**Crystals that contain lithium: minimum direct gaps**

We calculated minimum direct gaps for 9 crystals that contain lithium. The method was PBE. The program was CP2K 2026.2. The results are listed below. The crystal structures were relaxed with LDA before these calculations. The mean atomic mass is not a result of the calculations. It follows from the formula.

```
crystal    structure  mean atomic mass (u)  minimum direct gap (eV)
Li8TiO6       P6_3cm                    13                    4.404
Li2MoSnO6        R-3                    32                    2.788
LiTaO3          R-3c                    47                    3.641
Li2TaNbO6       C2/m                    38                    3.807
Li8GeO6       P6_3cm                    15                    3.986
LiPSe2            Cm                    49                    0.182
Li8SiO6       P6_3cm                    12                    5.079
Li8SnO6       P6_3cm                    18                    2.756
LiNbO3           R3c                    30                    3.530
```

A higher mean atomic mass tends to go with a smaller minimum direct gap. LiTaO3 and Li8SnO6 run against this tendency. The mean atomic mass of LiTaO3 is higher, at 47 u against 18 u. Yet its minimum direct gap is larger, at 3.641 eV against 2.756 eV.

The tendency also fails for Li2TaNbO6 and LiNbO3. Li2TaNbO6 has the higher mean atomic mass of the two, with 38 u compared to 30 u. Its minimum direct gap of 3.807 eV is nevertheless larger than the 3.530 eV of LiNbO3. The minimum direct gap ranges from 0.182 eV for LiPSe2 to 5.079 eV for Li8SiO6.